This table gives calculated elastic constant C13, elastic constant C33 and shear modulus for 9 crystals of three elements. The calculations used RPBE and were run in GPAW.

```
crystal,C13 (GPa),C33 (GPa),shear modulus (GPa)
Al2InAs3 (P3m1),27.84,116,33.65
Al2GaAs3 (P3m1),28.54,128,39.24
GaAlSb2 (P-4m2),29.98,71,28.60
SiGeSn2 (P-4m2),30.78,77,31.29
Al3As2P (P3m1),32.89,140,41.68
Al2AsP (R3m),34.27,144,42.88
Al2SbAs (P-4m2),37.93,85,33.30
GaAlAs2 (P-4m2),41.96,97,39.03
NbVC2 (P4/mmm),115.78,622,198.16
```

In most cases, a crystal with a higher shear modulus than another also has the higher elastic constant C33 of the two. The tendency does not hold for GaAlAs2 and Al2InAs3: GaAlAs2 has the higher shear modulus of the two, 39.03 GPa against 33.65 GPa, but its elastic constant C33, 97 GPa, is lower than that of Al2InAs3, 116 GPa.